Tabulated density of states near the Fermi level and Fermi velocity for crystals of two elements

Each of the 13 crystals of two elements in the table has been treated with PBE in VASP, and the density of states near the Fermi level and Fermi velocity given there are the results of these calculations. The structures used here are those obtained from a preceding relaxation with PBEsol.

\begin{tabular}{lrr}
\hline
crystal & DOS within 0.2 eV of the Fermi level (states/eV per atom) & mean Fermi velocity (×10⁵ m/s) \\
\hline
Al3Cu (Cu3Au type) & 0.351 & 12.799 \\
GePb (I-4m2) & 0.501 & 11.775 \\
PtSn (NiAs type) & 0.362 & 9.744 \\
SbTe3 (R3m) & 0.620 & 7.817 \\
WMo2 (CdI2 type) & 0.551 & 7.635 \\
CdPt (R-3m) & 0.521 & 7.147 \\
MoAs (NiAs type) & 0.505 & 5.191 \\
AuSe (C2/m) & 0.171 & 5.172 \\
MoN (I4/mmm) & 0.448 & 4.809 \\
TiZn3 (Cu3Au type) & 0.767 & 3.654 \\
CuRu3 (Cu3Au type) & 1.397 & 3.311 \\
ZrCu (CsCl type) & 1.358 & 3.001 \\
Ni2Pd (P-3m1) & 1.621 & 2.602 \\
\hline
\end{tabular}

Where the Fermi velocity is higher, the density of states near the Fermi level is usually lower. The tendency is not without exceptions. Thus SbTe3 has a higher Fermi velocity than MoN (7.817 ×10⁵ m/s against 4.809 ×10⁵ m/s), yet its density of states near the Fermi level is higher: 0.620 states/eV per atom compared with 0.448 states/eV per atom. The 3 crystals that contain copper have a mean density of states near the Fermi level of 1.035 states/eV per atom, compared with 0.607 states/eV per atom for the rest.